Computed values of minimum direct gap, ionisation energy and electron affinity for films with (10-10) faces

The table below lists the minimum direct gap, ionisation energy and electron affinity of 6 films with (10-10) faces, all calculated with PBE+D3 in VASP 6.6.1. The structures themselves come from an earlier relaxation with PBEsol, not from the method used for the properties.

| crystal | crystal structure | film | minimum direct gap (eV) | ionisation energy (eV) | electron affinity (eV) |
|---|---|---|---|---|---|
| Li3N(10-10) | P6/mmm | 12.5 Å | 1.151 | 2.8 | 1.86 |
| CuH(10-10) | wurtzite | 9.8 Å | 1.164 | 4.3 | 3.77 |
| AlN(10-10) | wurtzite | 10.8 Å | 2.732 | 5.7 | 3.01 |
| ZnS(10-10) | wurtzite | 16.4 Å | 2.318 | 5.9 | 3.63 |
| SiC(10-10) | P6_3mc | 8.0 Å, H-capped | 2.751 | 5.0 | 2.28 |
| SnC(10-10) | wurtzite | 15.4 Å, H-capped | 1.516 | 4.4 | 2.92 |

At one end of the range is SiC(10-10), whose minimum direct gap is largest in the table at 2.751 eV, and at the other end is Li3N(10-10), whose minimum direct gap is smallest, at 1.151 eV. A larger minimum direct gap and a higher ionisation energy tend to go together in these crystals, even if not every crystal fits the pattern. Not every pair follows this pattern. Compare SiC(10-10) and ZnS(10-10): SiC(10-10) has the larger minimum direct gap, 2.751 eV to 2.318 eV, and still its ionisation energy, 5.0 eV, is lower than the 5.9 eV of ZnS(10-10). In minimum direct gap, Li3N(10-10) and CuH(10-10) hardly differ (1.151 eV and 1.164 eV). In ionisation energy, on the other hand, they are clearly different (2.8 eV and 4.3 eV).